This table gives calculated maximum shift of a host atom and outward shift of the neighbours for 8 point defects in crystals that contain oxygen. The method is PET-OMat-S, and the calculations were done in UPET.

| crystal | crystal structure | defect | max. shift of a host atom (Å) | mean outward shift of neighbours (Å) |
|---|---|---|---|---|
| ZrHf2TiO8 | P-42m | Zr vacancy, cell of 47 atoms | 0.367 | 0.183 |
| LiCoO2 | R-3m | Co vacancy, cell of 27 atoms | 0.182 | 0.169 |
| AlNi2SbO6 | R3 | Ni vacancy (site 1 of 2), cell of 39 atoms | 0.128 | 0.102 |
| Al2GaInO6 | R3 | Ga-on-Al antisite (site 2 of 2), cell of 40 atoms | 0.073 | 0.057 |
| CrClO | – | Cl vacancy, sheet, cell of 23 atoms | 0.087 | 0.050 |
| Mg3Zn2O5 | R-3m | O vacancy (next to 3 Mg and 3 Zn), cell of 39 atoms | 0.113 | -0.026 |
| SrTiO3 | cubic perovskite | Ti-on-Sr antisite, cell of 40 atoms | 0.051 | -0.051 |
| CdNi3O4 | Pm-3m | Ni-on-Cd antisite, cell of 32 atoms | 0.124 | -0.124 |

The maximum shift of a host atom mostly follows the outward shift of the neighbours. A larger outward shift of the neighbours usually comes with a larger maximum shift of a host atom. The Ga-on-Al antisite in Al2GaInO6 and the Ni-on-Cd antisite in CdNi3O4 go against this. Although the Ga-on-Al antisite in Al2GaInO6 has the larger outward shift of the neighbours of the two (0.057 Å and -0.124 Å), its maximum shift of a host atom of 0.073 Å is smaller than the 0.124 Å of the Ni-on-Cd antisite in CdNi3O4. Among these crystals, the Zr vacancy in ZrHf2TiO8 has the largest maximum shift of a host atom (0.367 Å) and the Ti-on-Sr antisite in SrTiO3 the smallest maximum shift of a host atom (0.051 Å).